This table holds density and volume per atom of 14 crystals of space group Pnma. None of it is measured. I calculated everything with PBE in VASP 6.6.1. The mean atomic mass follows from the formula alone.

```
crystal  density (g/cm³)  volume per atom (Å³)  mean atomic mass (u)
LiF                 2.58                   8.3                    13
AlO2                3.49                   9.3                    20
MgO                 2.96                  11.3                    20
NbH                 7.50                  10.4                    47
Ni2Si               7.31                  11.0                    48
GdScO3              6.55                  12.7                    50
NaRh                5.28                  19.8                    63
GeSe                5.12                  24.6                    76
PdGe                8.96                  16.6                    90
Mo                  9.94                  16.0                    96
Cs2S                3.89                  42.4                    99
HfSi               10.00                  17.1                   103
Y3Ir                7.00                  27.2                   115
CdTe                4.78                  41.7                   120
```

Crystals with a higher mean atomic mass mostly have a larger volume per atom too. Mo and NaRh go against this. Mo has the higher mean atomic mass (96 u against 63 u), yet its volume per atom is smaller: 16.0 Å³ against 19.8 Å³. The volume per atom ranges from 8.3 Å³ for LiF to 42.4 Å³ for Cs2S.